### Record of band gaps for crystals that contain nitrogen

This entry records the band gaps of 10 crystals that contain nitrogen. The values came from LDA calculations run in FLEUR. Geometry: relaxed with rVV10 prior to the calculations recorded here. Mean atomic masses were taken from the formulas, not from the calculations.

\begin{tabular}{lrrr}
\hline
crystal & structure & mean atomic mass (u) & band gap (eV) \\
\hline
BSbN2 & P-6m2 & 40 & 0.0 \\
B2PN & P-3m1 & 17 & 0.0 \\
AlN & WC type & 20 & 0.0 \\
B2SbN & P-3m1 & 39 & 0.0 \\
GaN & Fmm2 & 42 & 0.7 \\
BN & rock salt & 12 & 1.1 \\
AlN & P-6m2 & 20 & 1.9 \\
AlBN2 & P-6m2 & 16 & 2.3 \\
BN & P6\_3/mmc & 12 & 3.4 \\
BN & P-6m2 & 12 & 4.1 \\
\hline
\end{tabular}

Crystals with a higher mean atomic mass mostly had a smaller band gap. GaN and B2PN were one exception. Although GaN had the higher mean atomic mass (42 u, against 17 u for B2PN), its band gap of 0.7 eV was larger than the 0.0 eV of B2PN. The comparison of AlBN2 with BN (rock salt) likewise gave an exception. With 16 u, AlBN2 had the higher mean atomic mass (12 u for BN (rock salt)), but its band gap (2.3 eV) was larger than that of BN (rock salt) (1.1 eV).